## Point defects in crystals that contain oxygen: maximum gap near the Fermi level, outward shift of the neighbours and maximum shift of a host atom

The table below holds calculated values of maximum gap near the Fermi level, outward shift of the neighbours and maximum shift of a host atom for 13 point defects in crystals that contain oxygen. All of them come from r2SCAN runs in the unnamed code.

```
crystal     crystal structure                                               defect  max. gap near the Fermi level (eV)  mean outward shift of neighbours (Å)  max. shift of a host atom (Å)
SiGe2SnO8                  P1            O vacancy (site 7 of 8), cell of 35 atoms                                 3.6                                -0.109                          0.490
ZrHfSO3                  Pmm2                          S vacancy, cell of 23 atoms                                 1.7                                -0.243                          0.243
Zn3Al2SnO8                 Cm            O vacancy (site 8 of 8), cell of 27 atoms                                 1.9                                -0.108                          0.279
AlGa3O6                    R3                         Al vacancy, cell of 39 atoms                                 3.4                                 0.190                          0.311
Ba2TaAlO6              P4/mmm                         Ta vacancy, cell of 39 atoms                                 3.1                                 0.236                          0.500
ScZrTaO6               P4_2nm                         Ta vacancy, cell of 35 atoms                                 2.4                                 0.282                          0.842
Al3GaO6                    Cm            O vacancy (site 5 of 6), cell of 39 atoms                                 3.1                                -0.046                          0.195
MgZnO2                   P3m1           O vacancy (next to 4 Zn), cell of 31 atoms                                 2.5                                -0.176                          0.275
PbTiO3                   P4mm                  Pb-on-Ti antisite, cell of 30 atoms                                 1.9                                 0.158                          0.318
LuScTa2O8                  C2            O vacancy (site 2 of 4), cell of 23 atoms                                 2.5                                -0.024                          0.101
Ba2LaTaO6                Pmm2            O vacancy (site 1 of 5), cell of 29 atoms                                 1.6                                 0.220                          0.311
Sc2GaInO6                  R3                  Ga-on-In antisite, cell of 40 atoms                                 3.9                                -0.121                          0.186
HfTiPb2O6                Pmm2  O vacancy (next to 1 Hf and 1 Ti), cell of 39 atoms                                 1.4                                 0.118                          0.226
```

The O vacancy in HfTiPb2O6 shows the smallest maximum gap near the Fermi level, 1.4 eV, and the Ga-on-In antisite in Sc2GaInO6 the largest, 3.9 eV. The maximum gap near the Fermi level and the outward shift of the neighbours show no clear relation in this table.